For 11 single layers, the mean nearest-neighbour distance and electron affinity were calculated at the PBEsol level using the unnamed plane-wave code. The results are collected in the following table.

| crystal | mean nearest-neighbour distance (Å) | electron affinity (eV) |
|---|---|---|
| ZrHf2Se6 | 2.6585 | 5.1 |
| ThTe2I2 | 2.9841 | 4.1 |
| MgCdCl4 | 2.5307 | 3.6 |
| Hf3TiSe8 | 2.6078 | 5.3 |
| CrI3 | 2.6882 | 4.4 |
| Mn2NiPtCl8 | 2.3495 | 5.8 |
| Ga3Te2S | 2.4650 | 3.6 |
| Li3ScGa2S6 | 2.3408 | 4.5 |
| InTe | 2.8023 | 3.9 |
| Bi4Sb2Te7S2 | 2.9052 | 4.6 |
| As2S3 | 2.2637 | 3.8 |

Within this set, the mean nearest-neighbour distance does not follow the electron affinity in any clear way.